Computed electron affinity, band gap and ionisation energy for a set of films with (010) faces that contain phosphorus

Calculated values of the electron affinity, band gap and ionisation energy are presented for 7 films with (010) faces that contain phosphorus. The calculations were carried out with VASP at the PBE+D3(BJ) level. Structural relaxation was carried out beforehand at the PBE level.

| crystal | crystal structure | film | electron affinity (eV) | band gap (eV) | ionisation energy (eV) |
|---|---|---|---|---|---|
| Al2InSbP2(010) | – | 12 Å, Sb at the surface | 4.1 | 0.313 | 4.44 |
| Al2InP2N(010) | – | 12 Å, N at the surface | 4.3 | 0.538 | 4.81 |
| Al2InAsP2(010) | – | 12 Å, As at the surface | 4.3 | 1.027 | 5.30 |
| Al4InAs2P3(010) | Cm | 6.0 Å | 4.9 | 0.497 | 5.43 |
| AlGa2P3(010) | Imm2 | 17.5 Å | 4.3 | 1.135 | 5.48 |
| Al2GaInP4(010) | Cm | 9.9 Å | 4.4 | 1.125 | 5.50 |
| Al2InP3(010) | – | 12 Å, P at the surface | 4.4 | 1.125 | 5.53 |

The highest ionisation energy in the table belongs to Al2InP3(010) (5.53 eV), and the lowest to Al2InSbP2(010) (4.44 eV). A higher ionisation energy is, for the most part, accompanied by a larger band gap. Comparing Al2InP3(010) with AlGa2P3(010) illustrates a departure from the trend. With an ionisation energy of 5.53 eV against 5.48 eV, Al2InP3(010) might be expected to follow the pattern, yet its band gap of 1.125 eV is smaller than the 1.135 eV found for AlGa2P3(010).